## Table of work function and mean nearest-neighbour distance for films with (001) faces that contain silicon

The table lists work function and mean nearest-neighbour distance for 10 films with (001) faces that contain silicon, calculated at the PBE level with the unnamed plane-wave code.

```
crystal         crystal structure                     film  work function (eV)  mean nearest-neighbour distance (Å)
Mo3Si2Ge4(001)                  –  12 Å, Si at the surface               4.418                               2.6078
NiSi(001)                    Pnma                   14.0 Å               4.504                               2.2856
Co2PtSi6(001)                Immm                   11.5 Å               4.858                               2.3134
PtSi(001)                    Pnma                   12.0 Å               4.727                               2.4196
TiMo2Si6(001)                C222                    6.5 Å               4.234                               2.5212
CoIrSiGe(001)                P2_1                    9.6 Å               4.471                               2.3378
RuSi(001)                   P2_13                    7.1 Å               4.684                               2.4250
SrSi2(001)                 P4_132                    8.2 Å               3.583                               2.6093
ZrSi2(001)                   Cmcm                    9.2 Å               4.301                               2.5401
HfTiSi4(001)                 C2/m                    7.2 Å               4.253                               2.4932
```

Crystals with a larger work function mostly have a smaller mean nearest-neighbour distance, though not without exception. Compare Mo3Si2Ge4(001) with TiMo2Si6(001): the work function is 4.418 eV against 4.234 eV, while the mean nearest-neighbour distance is 2.6078 Å against 2.5212 Å, so the mean nearest-neighbour distance of Mo3Si2Ge4(001) is larger despite its larger work function. The same deviation occurs for PtSi(001) and NiSi(001). With a work function of 4.727 eV against 4.504 eV, PtSi(001) has the larger work function, while its mean nearest-neighbour distance (2.4196 Å) is larger than that of NiSi(001) (2.2856 Å).